# Crystals that contain tellurium: band gap and volume per atom

We calculated the band gap and volume per atom of 13 crystals that contain tellurium with r2SCAN, using the unnamed plane-wave code. The results are given in the table.

```
crystal	structure	band gap (eV)	volume per atom (Å³)
In4Te5O	Cm	1.03	35.71
RbTe2Se6	R-3m	0.00	35.24
MgCdTe2	Pmc2_1	2.06	34.53
NdTe	rock salt	0.00	33.28
Zn5CdTe6	P31m	1.65	29.61
LiAlTe2	P3m1	1.00	26.60
MgZnTe2	P-31m	0.00	25.10
Sr3TeO6	R-3	4.11	15.00
MoTeO6	P4cc	0.77	13.07
Li4Nb3Mn3Te2O16	Cm	0.91	12.34
Te3SeO12	P4/m	0.21	12.18
Sc6TeO12	R-3	4.31	11.36
Ni3TeO6	R3	1.45	10.34
```

The band gap shows no clear trend with the volume per atom. The mean volume per atom is 15.71 Å³ over the 7 crystals that contain oxygen and 30.73 Å³ over the remaining ones.